### Computed elastic constant C33 and elastic constant C12 for crystals of space group R3m

We calculated the elastic constant C33 and elastic constant C12 of 12 crystals of space group R3m with MACE-MPA-0+D3(BJ), using MACE, and collected the results in this table. The mean atomic mass column comes straight from the chemical formula, not from the calculations.

```
crystal,C33 (GPa),mean atomic mass (u),C12 (GPa)
As2Te2S,60,87,376
AlInO3,230,38,201
Ti2Pt2SiGe,279,98,147
YSc3InN5,330,41,109
Cd3Hg2SeS4,84,95,45
MgCdSeS,81,62,44
ZnHgTeSe,86,118,34
MoTeSe,64,101,34
GePbAsP,54,96,24
GaTlTeSe,38,120,23
CuBiAsCl,29,96,22
ScSb3Te5S,55,108,19
```

- On the whole, a higher elastic constant C12 goes along with a higher elastic constant C33 in this table.
- As2Te2S doesn't follow this tendency: its elastic constant C12 is higher than that of ZnHgTeSe (376 GPa against 34 GPa), yet its elastic constant C33 is lower (60 GPa against 86 GPa).
- Among these, As2Te2S has the highest elastic constant C12 (376 GPa) and ScSb3Te5S has the lowest elastic constant C12 (19 GPa).